## Calculated mean nearest-neighbour distance, layer spacing, electron affinity and ionisation energy of sheets that contain tellurium

For 6 sheets that contain tellurium we compute the mean nearest-neighbour distance, layer spacing, electron affinity and ionisation energy with r2SCAN+D4 in VASP 6.6.1. The table gives the values.

| crystal | form | mean nearest-neighbour distance (Å) | layer spacing (Å) | electron affinity (eV) | ionisation energy (eV) |
|---|---|---|---|---|---|
| InTe | turned 180°, Te over Te | 2.817 | 9.85 | 3.828 | 5.4 |
| Sb2TeSe2 | 2 layers | 2.874 | 9.91 | 4.636 | 5.4 |
| Bi2Sb2Te3Se3 | 2 layers | 2.896 | 10.11 | 4.610 | 5.2 |
| Sb2Te2Se | 2 layers | 2.984 | 10.20 | 4.322 | 4.9 |
| BiSbTe3 | 2 layers | 3.059 | 10.51 | 4.395 | 5.0 |
| Bi2Te3 | 2 layers | 3.100 | 10.57 | 4.397 | 5.3 |

Without a single exception, the crystals stand in the same order by layer spacing as by mean nearest-neighbour distance. Among the crystals, Bi2Te3 reaches the largest layer spacing with 10.57 Å, while InTe shows the smallest layer spacing with 9.85 Å. For the 3 crystals that contain bismuth, the mean layer spacing is 10.40 Å, compared with 9.99 Å for the rest.